**Computed values of minimum direct gap, minimum optical phonon frequency, mean nearest-neighbour distance and maximum zone-centre phonon frequency without LO shift for crystals that contain scandium**

For 6 crystals that contain scandium, the minimum direct gap, minimum optical phonon frequency, mean nearest-neighbour distance and maximum zone-centre phonon frequency without LO shift were calculated with PBEsol+U, using the unnamed code. The results are given in the table below.

| crystal | structure | minimum direct gap (eV) | min. optical phonon at Γ (cm⁻¹) | mean nearest-neighbour distance (Å) | max. phonon at Γ, no LO shift (cm⁻¹) |
|---|---|---|---|---|---|
| LiScO2 | P6_3/mmc | 3.78 | −131.1 | 1.85 | 915.5 |
| LiScO2 | R-3m | 3.84 | −131.2 | 1.85 | 800.0 |
| CuScO2 | P6_3/mmc | 3.19 | 45.8 | 1.91 | 732.1 |
| ScAuO2 | P6_3/mmc | 1.90 | 46.6 | 2.05 | 689.9 |
| ScAuO2 | R-3m | 1.79 | 111.2 | 2.05 | 661.5 |
| RbScO2 | P6_3/mmc | 1.14 | −107.8 | 2.23 | 590.0 |

Crystals with a larger mean nearest-neighbour distance tend to have a lower maximum zone-centre phonon frequency without LO shift.

A remark on the table: any negative phonon frequency represents an imaginary one. The structure in question is therefore not stable as given.